Films that contain germanium: ionisation energy, electron affinity, surface energy and band gap

This brief collects calculated values of ionisation energy, electron affinity, surface energy and band gap for 7 films that contain germanium. All calculations were done with PBE in VASP.

\begin{tabular}{lrrrrrr}
\hline
crystal & crystal structure & film & ionisation energy (eV) & electron affinity (eV) & surface energy (J/m²) & band gap (eV) \\
\hline
Mg6SiGe2(100) & Immm & 4.5 Å & 3.8 & 3.4 & 0.69 & 0.35 \\
GeTe(100) & Pnma & 12.0 Å & 4.3 & 3.6 & 0.09 & 0.71 \\
Ge2TeS(010) & Cm & 10.1 Å & 4.9 & 4.1 & 0.25 & 0.80 \\
MgGeO3(001) & C2/m & 22.9 Å & 6.2 & 4.8 & 1.23 & 1.41 \\
GeSe2(110) & I-42d & 10.7 Å & 6.1 & 4.7 & 0.39 & 1.41 \\
Ge2N2O(110) & Imm2 & 11.8 Å & 6.8 & 5.1 & 1.46 & 1.67 \\
CsRbGeF6(110) & F-43m & 6.4 Å & 8.0 & 2.0 & 0.12 & 5.99 \\
\hline
\end{tabular}

Crystals with a higher ionisation energy tend to have a larger band gap as well.